## Films with (110) faces: calculated net spin moment per atom and work function

The table below lists the net spin moment per atom and work function of 6 films with (110) faces. All values were calculated with PBEsol in GPAW. All structures had been relaxed beforehand, using PBE.

```
crystal,crystal structure,film,net moment per atom (μB),work function (eV)
Mn2FeCo(110),F-43m,4.0 Å,2.89,4.482
FeCo(110),CsCl type,10.0 Å,2.24,4.221
Mn2CdO3(110),–,"9 Å, Cd at the surface",1.42,4.480
ZnFeNi2(110),–,"8 Å, Fe at the surface",0.97,4.745
AlCo2Pt(110),–,"8 Å, Pt at the surface",0.76,5.010
CoCu2(110),fluorite,3.9 Å,0.67,3.850
```

The work function ranges from 3.850 eV for CoCu2(110) to 5.010 eV for AlCo2Pt(110). If we compare work function and net spin moment per atom, no consistent pattern emerges in this set. For Mn2FeCo(110) the work function is 4.482 eV and for Mn2CdO3(110) it is 4.480 eV, almost the same value. The net spin moment per atom, on the other hand, is 2.89 μB for Mn2FeCo(110) and 1.42 μB for Mn2CdO3(110).